**Computed Young's modulus and maximum zone-centre phonon frequency without LO shift: crystals that contain germanium**

UPET calculations with PET-MAD-S 1.6 give the Young's modulus and maximum zone-centre phonon frequency without LO shift listed here for 13 crystals that contain germanium.

\begin{tabular}{lrrr}
\hline
crystal & structure & Young's modulus (GPa) & max. phonon at Γ, no LO shift (cm⁻¹) \\
\hline
Cs2GeSnI6 & P4/mmm & 23.75 & 122 \\
Ge3SnSe8 & P-4 & 30.26 & 298 \\
Ge5Pb3 & R3m & 33.56 & 276 \\
Si5Ge2Sn5 & Pmm2 & 81.89 & 423 \\
TiGe & P6\_3/mmc & 82.92 & 340 \\
BaAlGe & P-6m2 & 87.45 & 340 \\
HfSi3Ge2C2 & Cmm2 & 104.29 & 745 \\
Si3Ge7 & Cm & 108.12 & 469 \\
TiTaGe2 & P4mm & 145.77 & 324 \\
MgCdGe2O6 & R3 & 210.28 & 706 \\
Si5Ge2C5 & Pmm2 & 230.81 & 879 \\
Si3Ge3N8 & Cc & 293.74 & 987 \\
W2MoSi3Ge3 & Cm & 358.09 & 394 \\
\hline
\end{tabular}

Crystals with a higher Young's modulus mostly have a higher maximum zone-centre phonon frequency without LO shift as well. The trend fails for TiTaGe2 against Si5Ge2Sn5. Young's modulus: 145.77 GPa and 81.89 GPa. Maximum zone-centre phonon frequency without LO shift: 324 cm⁻¹ and 423 cm⁻¹. So TiTaGe2 has the higher Young's modulus, yet its maximum zone-centre phonon frequency without LO shift is lower. Among the 3 crystals that contain tin, the mean Young's modulus is 45.30 GPa. Among the others it is 165.50 GPa. The Young's modulus is highest for W2MoSi3Ge3, at 358.09 GPa, and lowest for Cs2GeSnI6, at 23.75 GPa.